This table holds calculated density and volume per atom for 15 crystals of two elements. The calculations used LAK and were run in VASP. The mean atomic mass column is derived from the formulas, not from the calculations.

```json
[
  {"crystal": "TaW", "structure": "P4/nmm", "density (g/cm³)": 17.231, "mean atomic mass (u)": 182, "volume per atom (Å³)": 17.58},
  {"crystal": "PtRu", "structure": "WC type", "density (g/cm³)": 16.328, "mean atomic mass (u)": 148, "volume per atom (Å³)": 15.06},
  {"crystal": "TiAu", "structure": "P4/nmm", "density (g/cm³)": 11.540, "mean atomic mass (u)": 122, "volume per atom (Å³)": 17.61},
  {"crystal": "TaSi", "structure": "Cmmm", "density (g/cm³)": 10.899, "mean atomic mass (u)": 105, "volume per atom (Å³)": 15.92},
  {"crystal": "Nb3Pb", "structure": "Pm-3n", "density (g/cm³)": 9.935, "mean atomic mass (u)": 121, "volume per atom (Å³)": 20.30},
  {"crystal": "Al3Pt2", "structure": "P-3m1", "density (g/cm³)": 9.695, "mean atomic mass (u)": 94, "volume per atom (Å³)": 16.14},
  {"crystal": "MnFe", "structure": "P4/mmm", "density (g/cm³)": 8.677, "mean atomic mass (u)": 55, "volume per atom (Å³)": 10.60},
  {"crystal": "SmO", "structure": "rock salt", "density (g/cm³)": 8.248, "mean atomic mass (u)": 83, "volume per atom (Å³)": 16.75},
  {"crystal": "OsO3", "structure": "ReO3 type", "density (g/cm³)": 7.380, "mean atomic mass (u)": 60, "volume per atom (Å³)": 13.40},
  {"crystal": "CdO", "structure": "wurtzite", "density (g/cm³)": 6.222, "mean atomic mass (u)": 64, "volume per atom (Å³)": 17.14},
  {"crystal": "LaTe", "structure": "rock salt", "density (g/cm³)": 6.157, "mean atomic mass (u)": 133, "volume per atom (Å³)": 35.94},
  {"crystal": "SiGe3", "structure": "P-4m2", "density (g/cm³)": 4.410, "mean atomic mass (u)": 61, "volume per atom (Å³)": 23.15},
  {"crystal": "NaI", "structure": "rock salt", "density (g/cm³)": 3.661, "mean atomic mass (u)": 75, "volume per atom (Å³)": 34.00},
  {"crystal": "Si5Sn", "structure": "P-3m1", "density (g/cm³)": 3.181, "mean atomic mass (u)": 43, "volume per atom (Å³)": 22.54},
  {"crystal": "Na2Se", "structure": "antifluorite", "density (g/cm³)": 2.734, "mean atomic mass (u)": 42, "volume per atom (Å³)": 25.30}
]
```

At the top of the density range is TaW with 17.231 g/cm³, and at the bottom is Na2Se with 2.734 g/cm³. Where the density is higher, the mean atomic mass is mostly higher too. Against this trend, Al3Pt2 has a mean atomic mass of 94 u, which is lower than the 133 u of LaTe, although its density of 9.695 g/cm³ is higher than the 6.157 g/cm³ of LaTe. Density is mean atomic mass over volume per atom, so LaTe can be less dense than Al3Pt2 while having heavier atoms. Its atoms take up more room, 35.94 Å³ against 16.14 Å³.